Here you will find calculated values of the formation energy, net spin moment per atom and mean nearest-neighbour distance for 6 crystals that contain barium. The calculations were done with r2SCAN in the unnamed code.

```
crystal     structure  formation energy (eV/atom)  net moment per atom (μB)  mean nearest-neighbour distance (Å)
Ba2Mn2Bi2O   P6_3/mmc                      −1.239                      1.42                                2.593
BaCaMn2O6      P4/mmm                      −2.494                      0.61                                2.063
Ba2Al3FeO8         P3                      −3.003                      0.36                                1.913
Ba2SrFe3O9      P-3m1                      −2.219                      0.80                                2.110
Ba6Ni5O15         R32                      −2.026                      0.08                                2.033
BaHfCr2O7        Imma                      −2.646                      0.36                                1.981
```

There is a tendency, with some exceptions, for the mean nearest-neighbour distance to be larger in crystals where the formation energy is higher. Compare Ba6Ni5O15 with BaCaMn2O6. Although Ba6Ni5O15 has the higher formation energy (−2.026 eV/atom, against −2.494 eV/atom for BaCaMn2O6), its mean nearest-neighbour distance of 2.033 Å is smaller than the 2.063 Å of BaCaMn2O6. The formation energy ranges from −3.003 eV/atom for Ba2Al3FeO8 to −1.239 eV/atom for Ba2Mn2Bi2O.